Listed below are the longitudinal speed of sound, bulk modulus and shear modulus of 17 crystals that contain tellurium, as calculated with LDA in CP2K 2026.2.

| crystal | longitudinal speed of sound (km/s) | bulk modulus (GPa) | shear modulus (GPa) |
|---|---|---|---|
| Sn7TeSe6 (C2/m) | 3.953 | 57.27 | 32.7 |
| ZnCdTe2 (P3m1) | 3.541 | 48.82 | 19.1 |
| Cd2TeS (Pmn2_1) | 3.674 | 53.04 | 16.8 |
| Ge7TeSe6 (C2/m) | 4.742 | 67.67 | 51.8 |
| GaTe (rock salt) | 3.723 | 59.64 | 26.2 |
| Sn4TeSe2S (Pmmm) | 3.906 | 58.33 | 28.3 |
| In2TeS (Pmn2_1) | 3.078 | 32.24 | 18.6 |
| CsLaTe2 (R-3m) | 3.154 | 30.89 | 16.9 |
| ZnTe (zinc blende) | 3.928 | 55.30 | 26.4 |
| AlGaCuAgTe4 (I-4) | 3.861 | 56.78 | 22.2 |
| GeSnTeSe (R3m) | 3.693 | 45.76 | 30.7 |
| B2Te5 (I4/m) | 3.305 | 31.40 | 27.1 |
| RbKTe (half-Heusler) | 2.761 | 15.32 | 6.2 |
| Hg2TeS (P-4m2) | 2.957 | 54.45 | 11.6 |
| NiTe2 (Pa-3) | 4.269 | 96.61 | 41.2 |
| CaTe (rock salt) | 4.262 | 44.72 | 29.2 |
| ZnCdTeSe (Pmm2) | 3.780 | 55.80 | 20.7 |

Values of the longitudinal speed of sound range from 2.761 km/s for RbKTe to 4.742 km/s for Ge7TeSe6. In most cases, the longitudinal speed of sound is higher where the shear modulus is higher. An exception to this tendency is provided by GeSnTeSe and ZnTe: GeSnTeSe has the higher shear modulus of the two (30.7 GPa against 26.4 GPa), yet its longitudinal speed of sound (3.693 km/s) is lower than that of ZnTe (3.928 km/s).